The following lattice parameter a and transverse speed of sound values were obtained from UPET 0.3.1 calculations with PET-OMAD-S. The set comprised 14 crystals of the Cu3Au type that contain aluminium.

| crystal | a (Å) | transverse speed of sound (km/s) |
|---|---|---|
| Al3Cu | 3.889 | 2.88 |
| HfAl3 | 4.056 | 2.68 |
| Al3Ir | 3.852 | 2.37 |
| LiAl3 | 3.999 | 4.29 |
| Ti3Al | 4.009 | 3.19 |
| AlCu3 | 3.630 | 2.60 |
| AlPb3 | 4.797 | 0.92 |
| ZrAl3 | 4.072 | 3.71 |
| Al3In | 4.208 | 1.96 |
| AlAu3 | 4.036 | 0.79 |
| TiAl3 | 3.949 | 4.12 |
| ScAl3 | 4.071 | 4.48 |
| Al3Ag | 4.028 | 2.63 |
| AlAg3 | 4.018 | 1.79 |

Sorting the entries by lattice parameter a did not bring any order into the transverse speed of sound. The transverse speed of sound ranged from 0.79 km/s for AlAu3 to 4.48 km/s for ScAl3. Down the series TiAl3 4.12 km/s, ZrAl3 3.71 km/s, HfAl3 2.68 km/s, only one element changed, and the transverse speed of sound went down with each step. LiAl3 and Al3Ag had nearly the same lattice parameter a (3.999 Å and 4.028 Å) but clearly different transverse speed of sound: 4.29 km/s against 2.63 km/s.